The table lists the surface energy and work function of 11 films with (10-10) faces. All values were calculated with PBE in CP2K.

```
crystal	crystal structure	film	surface energy (J/m²)	work function (eV)
Au(10-10)	hcp	5.0 Å	0.63	5.63
B6As2PN3(10-10)	P31m	4.5 Å	-0.18	5.26
NiS(10-10)	NiAs type	6.0 Å	0.40	5.22
RhBi(10-10)	NiAs type	3.6 Å	0.94	4.56
CrTe(10-10)	NiAs type	7.2 Å	0.36	4.49
Pd6SiGe2(10-10)	P-62m	5.8 Å	1.27	4.38
AuPdSn2(10-10)	P-3m1	14.6 Å	0.72	4.26
TiS(10-10)	NiAs type	5.6 Å	0.91	4.00
Hf2S(10-10)	P6_3/mmc	11.7 Å	2.08	3.94
ZrTi2(10-10)	P6/mmm	12.1 Å	2.01	3.45
LaY(10-10)	R-3m	5.3 Å	0.94	3.09
```

Where the surface energy is higher, the work function is mostly smaller. Not every crystal fits. RhBi(10-10) has the higher surface energy (0.94 J/m², against 0.72 J/m² for AuPdSn2(10-10)) but the larger work function (4.56 eV, against 4.26 eV). Au(10-10) and CrTe(10-10) also go against the tendency. Au(10-10) has the higher surface energy (0.63 J/m² against 0.36 J/m²), yet its work function is larger than that of CrTe(10-10): 5.63 eV against 4.49 eV.